# Results for crystals of space group I-4m2 that contain carbon: lattice parameter a, maximum zone-centre phonon frequency without LO shift, formation energy and minimum optical phonon frequency

This table lists the lattice parameter a, maximum zone-centre phonon frequency without LO shift, formation energy and minimum optical phonon frequency of 7 crystals of space group I-4m2 that contain carbon, as calculated with SevenNet-l3i5 in SevenNet.

| crystal | a (Å) | max. phonon at Γ, no LO shift (cm⁻¹) | formation energy (eV/atom) | min. optical phonon at Γ (cm⁻¹) |
|---|---|---|---|---|
| Si2Sn3C | 4.0101 | 426.6 | 0.523 | 74.3 |
| Si2Ge3C | 3.6318 | 524.7 | 0.368 | 82.5 |
| Si9C | 3.6717 | 625.0 | 0.151 | 109.1 |
| Ti4PC | 4.5035 | 629.4 | -0.613 | 113.4 |
| Ti4AsC | 4.6444 | 629.6 | -0.386 | -41.1 |
| Ta2Mo2CN | 4.2912 | 642.0 | -0.422 | 97.2 |
| WMoC | 4.2803 | 665.2 | -0.047 | 92.5 |

The table shows a tendency for a larger lattice parameter a to go along with a lower formation energy. One exception is Si2Sn3C: its lattice parameter a is larger than that of Si2Ge3C (4.0101 Å against 3.6318 Å), yet its formation energy is higher (0.523 eV/atom against 0.368 eV/atom). As is usual for phonon tables, imaginary frequencies appear with a negative sign. A structure with such a frequency is not stable in this form.